The table gives calculated values for 10 point defects in crystals that contain gold. It shows the change in volume per atom and distance to the site's neighbours. We used PBE in VASP 6.6.1 for all of them.

| crystal | crystal structure | defect | change in volume (%) | mean distance to neighbours (Å) |
|---|---|---|---|---|
| AgAu | R-3m | 12.5% Zn | -1.0 | 2.9074 |
| CrAuO2 | R-3m | 14.3% Zn | -1.0 | 2.1303 |
| GaAu | Pnma | 25% Si | -0.9 | 2.7617 |
| Tl2Au | I4/mcm | 25% Pb | -0.7 | 3.5703 |
| K3Au3Sb2 | R-3m | Zn-doped, cell of 32 atoms | -0.6 | 2.6252 |
| AlAuO2 | P6_3/mmc | Si-doped, cell of 32 atoms | 0.4 | 1.8433 |
| Au | Cmcm | 6.25% Ag, +0.8% biaxial strain in the (11-20) plane | 0.7 | 2.9443 |
| ZnAu | CsCl type | In-doped, cell of 32 atoms | 1.8 | 2.8679 |
| AlAuS2 | P6_3/mmc | 25% Cd | 2.0 | 2.6787 |
| LiAuS | Fddd | Br-doped, cell of 24 atoms | 2.6 | 2.7524 |

A similar distance to the site's neighbours does not mean a similar change in volume per atom. AgAu with 12.5% Zn and Au with 6.25% Ag have 2.9074 Å and 2.9443 Å for distance to the site's neighbours. For change in volume per atom they have -1.0 % and 0.7 %. Looking at the distance to the site's neighbours and the change in volume per atom together, we find no clear relation between them.